Maximum gap near the Fermi level and change in volume per atom for point defects in crystals that contain gallium

For 8 point defects in crystals that contain gallium, GPAW calculations at the PBEsol level give the maximum gap near the Fermi level and change in volume per atom shown below.

```json
[
  {"crystal": "GaAlAs2", "crystal structure": "Cm", "defect": "Zn-doped, cell of 32 atoms", "max. gap near the Fermi level (eV)": 1.087, "change in volume (%)": -0.32},
  {"crystal": "VGaC2", "crystal structure": "P6_3mc", "defect": "12.5% Hg", "max. gap near the Fermi level (eV)": 0.224, "change in volume (%)": 1.68},
  {"crystal": "Ga2CdSe4", "crystal structure": "I-4", "defect": "Au-doped, cell of 35 atoms", "max. gap near the Fermi level (eV)": 0.953, "change in volume (%)": -0.47},
  {"crystal": "GaCuI4", "crystal structure": "I-4", "defect": "Zn-doped, cell of 30 atoms", "max. gap near the Fermi level (eV)": 1.313, "change in volume (%)": -1.11},
  {"crystal": "Ga2Se3", "crystal structure": "Cc", "defect": "25% Ge", "max. gap near the Fermi level (eV)": 0.410, "change in volume (%)": 3.38},
  {"crystal": "AlGa2Sb2As", "crystal structure": "Imm2", "defect": "Sn-doped, cell of 30 atoms", "max. gap near the Fermi level (eV)": 0.261, "change in volume (%)": 2.11},
  {"crystal": "Ga5AsP4", "crystal structure": "Imm2", "defect": "10% Si", "max. gap near the Fermi level (eV)": 0.918, "change in volume (%)": -0.65},
  {"crystal": "Ga3AlAs4", "crystal structure": "Amm2", "defect": "6.25% Ge", "max. gap near the Fermi level (eV)": 0.504, "change in volume (%)": 0.14}
]
```

By and large, the crystals with the larger maximum gap near the Fermi level are those with the smaller change in volume per atom. Zn-doped GaAlAs2 and Ga5AsP4 with 10% Si break the pattern. The maximum gap near the Fermi level of Zn-doped GaAlAs2 is larger (1.087 eV against 0.918 eV), but its change in volume per atom is larger (-0.32 % against -0.65 %). Change in volume per atom ranges from -1.11 % for Zn-doped GaCuI4 to 3.38 % for Ga2Se3 with 25% Ge.